For 10 crystals of space group P-3m1, the formation energy, volume per atom and band gap were calculated with HSE06 using VASP, and the results are collected in the table below.

| crystal | formation energy (eV/atom) | volume per atom (Å³) | band gap (eV) |
|---|---|---|---|
| Sn2PbTe3 | -0.337 | 32.9 | 0.5 |
| Sn2PbSe3 | -0.463 | 27.9 | 0.0 |
| Li6NCl3 | -1.330 | 14.1 | 3.3 |
| CaMg2Se3 | -1.652 | 22.2 | 3.2 |
| Sr2CaTe3 | -1.907 | 35.8 | 2.4 |
| Mg4ZnHgO6 | -2.104 | 10.2 | 2.6 |
| Mg4ZnCdO6 | -2.280 | 10.0 | 3.9 |
| YBiO3 | -2.366 | 14.3 | 3.2 |
| Y2CuAgO4 | -2.511 | 15.9 | 3.3 |
| Y2O3 | -3.731 | 13.4 | 5.8 |

- The formation energy ranges from -3.731 eV/atom for Y2O3 to -0.337 eV/atom for Sn2PbTe3.
- Crystals with a larger band gap tend to have a lower formation energy, although the relation is not strict.
- Li6NCl3 departs from this tendency: its band gap is larger than that of Mg4ZnHgO6 (3.3 eV against 2.6 eV), yet its formation energy is higher (-1.330 eV/atom against -2.104 eV/atom).
- Among the 5 crystals that contain oxygen, the formation energy averages -2.598 eV/atom, whereas the remaining crystals average -1.138 eV/atom.